### Mean nearest-neighbour distance, surface energy, work function and density of states near the Fermi level of films that contain aluminium

The following table collects calculated values of the mean nearest-neighbour distance, surface energy, work function and density of states near the Fermi level for 9 films that contain aluminium. Each value was obtained with PBEsol, as implemented in GPAW.

| crystal | crystal structure | film | mean nearest-neighbour distance (Å) | surface energy (J/m²) | work function (eV) | DOS within 0.2 eV of the Fermi level (states/eV per atom) |
|---|---|---|---|---|---|---|
| Ta2AlGa(110) | Pmmm | 7.0 Å | 2.75 | 1.874 | 4.669 | 0.6 |
| BaAl4(100) | I4/mmm | 9.1 Å | 2.84 | 0.902 | 3.530 | 0.5 |
| AlGaIrRu(110) | P4mm | 8.5 Å | 2.55 | 2.223 | 4.938 | 0.8 |
| Sc2ZnAl(110) | Heusler | 7.1 Å | 2.84 | 1.484 | 4.000 | 0.9 |
| Al6Ag(100) | C2/m | 4.3 Å | 2.72 | 1.164 | 4.448 | 0.5 |
| Al3Ru2(101) | I4/mmm | 9.0 Å | 2.51 | 2.765 | 4.042 | 0.4 |
| AlCo(10-10) | R-3m | 5.4 Å | 2.38 | 1.956 | 4.295 | 0.9 |
| Al4Ga(001) | C2/m | 18.2 Å | 2.79 | 1.046 | 4.225 | 0.4 |
| Al6CuRu2(100) | C2/m | 16.7 Å | 2.57 | 1.730 | 3.972 | 0.3 |

In general, the mean nearest-neighbour distance falls as the surface energy rises, though not in every case. The tendency does not hold for Sc2ZnAl(110) and Al4Ga(001): Sc2ZnAl(110) has the higher surface energy, 1.484 J/m² against 1.046 J/m², but a larger mean nearest-neighbour distance, 2.84 Å against 2.79 Å.